In the table that follows, 14 crystals of space group P2_1/m that contain tellurium are listed together with their lattice parameter b, formation energy and mean nearest-neighbour distance, as calculated with r2SCAN+D3(BJ) in VASP.

```json
[
  {"crystal": "ReMoTe4", "b (Å)": 3.47, "formation energy (eV/atom)": -0.1419, "mean nearest-neighbour distance (Å)": 2.6978},
  {"crystal": "SnTeSe", "b (Å)": 4.10, "formation energy (eV/atom)": -0.2632, "mean nearest-neighbour distance (Å)": 2.7980},
  {"crystal": "NbBiTe4", "b (Å)": 3.73, "formation energy (eV/atom)": -0.2086, "mean nearest-neighbour distance (Å)": 2.8603},
  {"crystal": "BiSbTe2Se", "b (Å)": 4.25, "formation energy (eV/atom)": -0.2704, "mean nearest-neighbour distance (Å)": 2.9669},
  {"crystal": "ZrTe3", "b (Å)": 3.93, "formation energy (eV/atom)": -0.8378, "mean nearest-neighbour distance (Å)": 2.8988},
  {"crystal": "ZrTe2S", "b (Å)": 3.83, "formation energy (eV/atom)": -1.0225, "mean nearest-neighbour distance (Å)": 2.7128},
  {"crystal": "TiTe3", "b (Å)": 3.74, "formation energy (eV/atom)": -0.5805, "mean nearest-neighbour distance (Å)": 2.8087},
  {"crystal": "Mo2Te3Se", "b (Å)": 3.41, "formation energy (eV/atom)": -0.3900, "mean nearest-neighbour distance (Å)": 2.6683},
  {"crystal": "BiSbTe3", "b (Å)": 4.33, "formation energy (eV/atom)": -0.2005, "mean nearest-neighbour distance (Å)": 3.0178},
  {"crystal": "PtWTe4", "b (Å)": 3.79, "formation energy (eV/atom)": -0.1817, "mean nearest-neighbour distance (Å)": 2.6939},
  {"crystal": "W2Te3Se", "b (Å)": 3.44, "formation energy (eV/atom)": -0.2267, "mean nearest-neighbour distance (Å)": 2.6784},
  {"crystal": "Re2Te3Se", "b (Å)": 3.41, "formation energy (eV/atom)": -0.0814, "mean nearest-neighbour distance (Å)": 2.5993},
  {"crystal": "MoTe2", "b (Å)": 3.50, "formation energy (eV/atom)": -0.2882, "mean nearest-neighbour distance (Å)": 2.7328},
  {"crystal": "WMoTe4", "b (Å)": 3.50, "formation energy (eV/atom)": -0.2016, "mean nearest-neighbour distance (Å)": 2.7378}
]
```

A tendency is seen for the mean nearest-neighbour distance to increase with the lattice parameter b: crystals with a larger lattice parameter b mostly show a larger mean nearest-neighbour distance. Comparison of PtWTe4 with WMoTe4 shows a departure from this pattern. The lattice parameter b of PtWTe4 is larger (3.79 Å compared with 3.50 Å), whereas its mean nearest-neighbour distance is smaller (2.6939 Å compared with 2.7378 Å). Averaged over the 3 crystals that contain bismuth, the lattice parameter b amounts to 4.10 Å. For the rest of the table the corresponding mean is 3.65 Å.